Calculated density and formation energy for crystals of space group P4/mmm

For 16 crystals of space group P4/mmm, the table gives the density and formation energy as calculated with PBEsol using Quantum ESPRESSO 7.5.

\begin{tabular}{lrr}
\hline
crystal & density (g/cm³) & formation energy (eV/atom) \\
\hline
CaF2 & 3.2 & -3.73 \\
KZr2AlO6 & 4.3 & -2.40 \\
Ba2CdHgO4 & 6.7 & -1.66 \\
Rb2PtCl4 & 3.8 & -1.40 \\
La2AlGaS6 & 4.7 & -1.31 \\
K2CuBr4 & 3.4 & -1.24 \\
CsSnI2Br & 4.5 & -1.19 \\
YAlN2 & 5.0 & -1.17 \\
Ba2CaBiN & 6.0 & -0.87 \\
ZnPd & 10.4 & -0.59 \\
Ti2TaNbRu4 & 10.9 & -0.51 \\
Ti4Ni3Ir & 8.6 & -0.49 \\
CuRuSi2 & 7.3 & -0.21 \\
AlCdNi6C2 & 8.0 & -0.15 \\
MnNiH4 & 5.8 & -0.04 \\
Cu6AsP & 8.4 & 0.00 \\
\hline
\end{tabular}

At 0.00 eV/atom, the formation energy of Cu6AsP is the highest in the table. That of CaF2, at -3.73 eV/atom, is the lowest. As a rule, the density is higher where the formation energy is higher, with some exceptions. MnNiH4 runs against this: its formation energy is higher than that of ZnPd (-0.04 eV/atom against -0.59 eV/atom), yet its density is lower (5.8 g/cm³ against 10.4 g/cm³). A mean formation energy of -0.23 eV/atom holds for the 3 crystals that contain nickel, and one of -1.25 eV/atom for the others.